The following table holds calculated values. It gives the density of states near the Fermi level, mean nearest-neighbour distance and formation energy for 9 crystals of space group P4/mmm. The calculations used rev-vdW-DF2 in VASP 6.6.1. The mean atomic mass is not a result of the calculations. It follows from the formula of each crystal.

| crystal | mean atomic mass (u) | DOS within 0.2 eV of the Fermi level (states/eV per atom) | mean nearest-neighbour distance (Å) | formation energy (eV/atom) |
|---|---|---|---|---|
| Sc2AlGa | 46.65 | 0.4 | 2.90 | −0.53 |
| Al4Ni3Ru | 48.13 | 0.4 | 2.51 | −0.69 |
| Al4Ni3Rh | 48.36 | 0.5 | 2.50 | −0.75 |
| Al4Ni3Ag | 48.98 | 0.3 | 2.51 | −0.49 |
| CrCdO2 | 49.10 | 0.6 | 2.09 | −1.22 |
| Sc2ZnGa | 56.25 | 0.7 | 2.88 | −0.54 |
| Al5Ni4Pt | 56.48 | 0.4 | 2.51 | −0.72 |
| NbRu6Mo | 99.41 | 1.0 | 2.70 | −0.06 |
| Cd4TeSe3 | 101.77 | 0.3 | 2.83 | −0.41 |

As a rule, a higher formation energy goes with a larger mean nearest-neighbour distance in this table. NbRu6Mo and Sc2AlGa form an exception. NbRu6Mo has the higher formation energy of the two, with −0.06 eV/atom against −0.53 eV/atom. Its mean nearest-neighbour distance, however, is smaller, with 2.70 Å against 2.90 Å. Among these crystals, the mean nearest-neighbour distance is largest for Sc2AlGa (2.90 Å). It is smallest for CrCdO2 (2.09 Å).